**Point defects in crystals that contain lanthanum: computed maximum shift of a host atom, outward shift of the neighbours and density of states near the Fermi level**

Listed are 11 point defects in crystals that contain lanthanum with their maximum shift of a host atom, outward shift of the neighbours and density of states near the Fermi level, all calculated with PBEsol as implemented in the unnamed code.

| crystal | crystal structure | defect | max. shift of a host atom (Å) | mean outward shift of neighbours (Å) | DOS within 0.4 eV of the Fermi level (states/eV per atom) |
|---|---|---|---|---|---|
| LaIr3 | R-3m | La vacancy (20-fold site), cell of 35 atoms | 0.406 | −0.1 | 0.9 |
| LaTe3 | – | La vacancy, sheet, cell of 31 atoms | 0.643 | −0.1 | 0.8 |
| La2InNi2 | P4/mbm | Ni vacancy, cell of 29 atoms | 0.127 | 0.0 | 0.7 |
| La2Ni2Sn | P4/mbm | La vacancy, cell of 29 atoms | 0.225 | 0.0 | 0.7 |
| LaPd5 | P6/mmm | Pd vacancy (8-fold site), cell of 35 atoms | 0.154 | −0.1 | 0.7 |
| LaMg7 | P4/mmm | Mg vacancy (site 2 of 4), +2% biaxial strain in the (001) plane, cell of 63 atoms | 0.037 | 0.0 | 0.6 |
| La2Al2I | P6_3/mmc | La vacancy, cell of 39 atoms | 0.053 | 0.0 | 0.5 |
| La2CdNiSb4 | P-4m2 | Ni-on-Sb antisite (site 2 of 3), cell of 32 atoms | 0.315 | −0.1 | 0.5 |
| LaMgGa | P-62m | Mg-on-La antisite, cell of 27 atoms | 0.086 | 0.0 | 0.5 |
| La2Al2GaAs | Imm2 | As-on-Ga antisite, cell of 30 atoms | 0.063 | 0.1 | 0.4 |
| LaRhGe3 | Fmm2 | Ge-on-Rh antisite, +1.2% biaxial strain in the (110) plane, cell of 25 atoms | 0.150 | 0.1 | 0.4 |

A larger maximum shift of a host atom generally goes with a smaller outward shift of the neighbours across these crystals. Compare the Ge-on-Rh antisite in LaRhGe3 with the Mg vacancy in LaMg7: the maximum shift of a host atom is 0.150 Å against 0.037 Å, while the outward shift of the neighbours is 0.1 Å against 0.0 Å, so the outward shift of the neighbours of the Ge-on-Rh antisite in LaRhGe3 is larger despite its larger maximum shift of a host atom. The maximum shift of a host atom of the La vacancy in LaTe3, 0.643 Å, is the largest maximum shift of a host atom listed, while that of the Mg vacancy in LaMg7, 0.037 Å, is the smallest maximum shift of a host atom.